The elastic constant C12, elastic constant C33 and maximum zone-centre phonon frequency without LO shift of 8 crystals of four elements follow. They were calculated with UPET 0.3.1, using PET-MAD-S 1.6.

```
crystal              C12 (GPa)  C33 (GPa)  max. phonon at Γ, no LO shift (cm⁻¹)
TiAgIrRu (P3m1)          133.1      276.4                                 214.5
Sc2TaNbN4 (P-6m2)        128.0      495.1                                 682.1
Ti2MoSi2C5 (R3m)         108.0      410.8                                 879.3
Ti2GeSnC2 (P3m1)          88.7      212.0                                 702.2
Cd4Hg2Te3Se3 (P3m1)       35.4       72.2                                 186.2
Sc3Al3Ga2N8 (P3m1)       112.4      277.6                                 789.1
CsTiCuN2 (P-4m2)          77.8      115.4                                 517.0
TlCuSn2P4 (I-4)           54.5       94.8                                 336.5
```

There is a positive tendency. Where the elastic constant C33 is higher, the maximum zone-centre phonon frequency without LO shift is mostly higher too. Not every pair fits. For TiAgIrRu the elastic constant C33 is 276.4 GPa and the maximum zone-centre phonon frequency without LO shift is 214.5 cm⁻¹. For CsTiCuN2 they are 115.4 GPa and 517.0 cm⁻¹. The maximum zone-centre phonon frequency without LO shift of TiAgIrRu is lower, although its elastic constant C33 is higher. The maximum zone-centre phonon frequency without LO shift ranges from 186.2 cm⁻¹ for Cd4Hg2Te3Se3 to 879.3 cm⁻¹ for Ti2MoSi2C5. A close elastic constant C33 does not imply a close maximum zone-centre phonon frequency without LO shift. For TiAgIrRu the values are 276.4 GPa and 214.5 cm⁻¹. For Sc3Al3Ga2N8 they are 277.6 GPa and 789.1 cm⁻¹.